Here are 8 films that contain phosphorus with their band gap and electron affinity. None of these numbers were measured. They come from HSE03 calculations run in VASP. The atom positions and cell shapes come from an earlier relaxation with PBEsol.

```
crystal,crystal structure,film,band gap (eV),electron affinity (eV)
AlInP2(11-20),R3m,4.0 Å,2.6,3.517
Be3Si3SbP5(11-20),–,"11 Å, Sb at the surface",0.6,4.618
Al6SbAs2P3(100),C2,12.0 Å,1.3,4.303
B2PN(11-20),R3m,8.7 Å,0.9,4.265
Al3As2P(11-20),P3m1,4.0 Å,2.5,3.581
In3SbAsP(11-20),P3m1,6.5 Å,0.8,4.417
GaIn2AsP2(11-20),P3m1,8.2 Å,1.7,3.770
AlGaInP3(11-20),P3m1,5.9 Å,1.0,4.789
```

The band gap ranges from 0.6 eV for Be3Si3SbP5(11-20) up to 2.6 eV for AlInP2(11-20). In most cases, the crystal with the larger electron affinity has the smaller band gap. Not every crystal fits. AlGaInP3(11-20) has a larger electron affinity than In3SbAsP(11-20), 4.789 eV against 4.417 eV. Yet its band gap is larger, 1.0 eV against 0.8 eV. Split the table in two. The 4 crystals that contain aluminium average 1.9 eV in band gap, the rest 1.0 eV.